The table summarizes PBE+U results from VASP for the maximum atomic spin moment, volume per atom and band gap on the k-point mesh of 14 crystals of space group Imm2 that contain oxygen. A gap below 0.1 eV counts as zero.

| crystal | max. spin moment of an atom (μB) | volume per atom (Å³) | gap on the k-point mesh (eV) |
|---|---|---|---|
| Nb2V2Pt4O13 | 1.15 | 16.23 | 0.00 |
| VZnFe4O8 | 4.28 | 11.20 | 0.55 |
| Sr4TiCr2O10 | 2.04 | 12.63 | 0.73 |
| CsVInO4 | 0.94 | 21.79 | 0.93 |
| SrCaV4O8 | 1.90 | 14.81 | 1.17 |
| BaSrCo4O8 | 2.83 | 15.04 | 1.26 |
| MgMn2Co2O8 | 3.20 | 10.56 | 1.33 |
| CsVGaO4 | 0.94 | 19.93 | 1.58 |
| MgFe5O8 | 4.30 | 11.25 | 1.70 |
| Hf2V2Pb4O13 | 0.00 | 14.11 | 1.79 |
| TaNbFe2O8 | 4.30 | 11.52 | 2.09 |
| ZnFe4NiO8 | 4.29 | 11.09 | 2.17 |
| MnCr4FeO8 | 4.57 | 11.21 | 2.52 |
| Cs2Co2P2O7 | 2.64 | 17.86 | 2.63 |

Broadly, crystals with a larger maximum atomic spin moment tend to have a smaller volume per atom. Still, there are departures from the trend, such as Cs2Co2P2O7 and Hf2V2Pb4O13. Here Cs2Co2P2O7 has the larger maximum atomic spin moment, at 2.64 μB against 0.00 μB, while its volume per atom is larger, at 17.86 Å³ against 14.11 Å³.

The volume per atom spans from 10.56 Å³ for MgMn2Co2O8 up to 21.79 Å³ for CsVInO4. The mean volume per atom is 19.86 Å³ among the 3 crystals that contain caesium and 12.70 Å³ among the rest.